### Crystals of space group R-3m and their calculated transverse speed of sound, heat capacity at 300 K and linear thermal expansion coefficient at 300 K

UPET 0.3.1 calculations at the PET-OMAD-S level were carried out for 13 crystals of space group R-3m, and the resulting transverse speed of sound, heat capacity at 300 K and linear thermal expansion coefficient at 300 K are tabulated below.

| crystal | transverse speed of sound (km/s) | isobaric heat capacity at 300 K (J/(K·mol of atoms)) | linear thermal expansion at 300 K (×10⁻⁶/K) |
|---|---|---|---|
| Nb2VB6 | 5.6 | 16 | 6 |
| Y2MgB6 | 5.4 | 18 | 8 |
| Ta2VB6 | 4.5 | 16 | 7 |
| InAlN2 | 4.4 | 20 | 12 |
| Lu2ZrB6 | 4.3 | 19 | 21 |
| LiCoO2 | 4.2 | 18 | 13 |
| YScIn2N4 | 3.6 | 21 | 9 |
| YOF | 3.4 | 21 | 14 |
| GaInN2 | 3.3 | 22 | 13 |
| NaYO2 | 3.3 | 22 | 15 |
| Ca2PCl | 3.0 | 24 | 23 |
| Sr2BrN | 2.5 | 24 | 18 |
| NaTlO2 | 2.2 | 23 | 20 |

- The linear thermal expansion coefficient at 300 K ranges from 6 ×10⁻⁶/K for Nb2VB6 to 23 ×10⁻⁶/K for Ca2PCl.
- Crystals with a larger linear thermal expansion coefficient at 300 K tend to have a lower transverse speed of sound.
- This tendency is not followed by Lu2ZrB6 and GaInN2. Although Lu2ZrB6 has the larger linear thermal expansion coefficient at 300 K (21 ×10⁻⁶/K against 13 ×10⁻⁶/K), its transverse speed of sound is higher (4.3 km/s against 3.3 km/s).